# Table of minimum direct gaps for crystals that contain bromine

Calculated values of the minimum direct gaps follow for 11 crystals that contain bromine. The method is PBEsol, and the program is VASP. The crystal structures had been relaxed with PBE beforehand. The mean atomic mass is not a calculated result. It follows from the formula.

| crystal | structure | minimum direct gap (eV) | mean atomic mass (u) |
|---|---|---|---|
| Na2BrF | Pmmn | 3.1 | 36 |
| Cu2BrCl | P3m1 | 0.3 | 61 |
| PdPBr | P2_12_12_1 | 0.3 | 72 |
| CsSnBrCl2 | P4/mmm | 0.6 | 80 |
| Cs2Sn4Br5Cl5 | Cm | 3.0 | 82 |
| CuAgBr2 | R3m | 0.3 | 83 |
| RbKIBr | P4/mmm | 3.9 | 83 |
| Cs2BrCl | R-3m | 4.3 | 95 |
| Cs2Au2Br5F | Fmm2 | 1.0 | 108 |
| CsTlBr3 | Fm-3m | 1.0 | 115 |
| PbBr2 | rutile | 2.7 | 122 |

Between the minimum direct gap and the mean atomic mass there is no clear relation in this data.